The table lists 6 crystals of the Cu3Au type with their bulk modulus, mean nearest-neighbour distance and elastic constant C44. All values were calculated with EAM in LAMMPS 22 Jul 2025.

```json
[
  {"crystal": "AlPt3", "bulk modulus (GPa)": 245, "mean nearest-neighbour distance (Å)": 2.769, "C44 (GPa)": 75.1},
  {"crystal": "TiPt3", "bulk modulus (GPa)": 220, "mean nearest-neighbour distance (Å)": 2.798, "C44 (GPa)": 63.3},
  {"crystal": "Co3Au", "bulk modulus (GPa)": 174, "mean nearest-neighbour distance (Å)": 2.613, "C44 (GPa)": 80.6},
  {"crystal": "NiAg3", "bulk modulus (GPa)": 118, "mean nearest-neighbour distance (Å)": 2.820, "C44 (GPa)": 60.1},
  {"crystal": "Cu3Au", "bulk modulus (GPa)": 105, "mean nearest-neighbour distance (Å)": 2.652, "C44 (GPa)": 46.6},
  {"crystal": "MgPb3", "bulk modulus (GPa)": 47, "mean nearest-neighbour distance (Å)": 3.404, "C44 (GPa)": 20.0}
]
```

On the whole, a crystal with a larger mean nearest-neighbour distance has a lower elastic constant C44. This is a tendency, not a law. TiPt3 is an exception. Its mean nearest-neighbour distance is larger than that of Cu3Au (2.798 Å against 2.652 Å). Yet its elastic constant C44 is higher: 63.3 GPa against 46.6 GPa. The largest mean nearest-neighbour distance belongs to MgPb3, with 3.404 Å. The smallest mean nearest-neighbour distance belongs to Co3Au, with 2.613 Å.